Computed minimum direct gaps for crystals of three elements

Values for minimum direct gaps of 11 crystals of three elements come from QSGW calculations run in VASP. Relaxation was done separately, with HSE06. The mean atomic mass needs no calculation, just the formula.

\begin{tabular}{lrr}
\hline
crystal & minimum direct gap (eV) & mean atomic mass (u) \\
\hline
MgSiAs2 (I-42d) & 1.98 & 50.56 \\
MgSiP2 (I-42d) & 2.25 & 28.58 \\
InBN2 (R3m) & 2.48 & 38.41 \\
InAgO2 (R-3m) & 3.41 & 63.67 \\
GeSiO3 (cubic perovskite) & 4.00 & 29.74 \\
ScBN2 (R3m) & 4.41 & 20.95 \\
CdSiO3 (R-3) & 5.60 & 37.70 \\
HfCdO3 (R-3) & 5.63 & 67.78 \\
GaBN2 (R3m) & 5.69 & 27.14 \\
AlBN2 (R3m) & 6.40 & 16.45 \\
HfSiO4 (F-43m) & 8.84 & 45.10 \\
\hline
\end{tabular}

There is no clear relation between the minimum direct gap and the mean atomic mass in this table. Down the group, the minimum direct gap goes down step by step (AlBN2 6.40 eV, GaBN2 5.69 eV, InBN2 2.48 eV).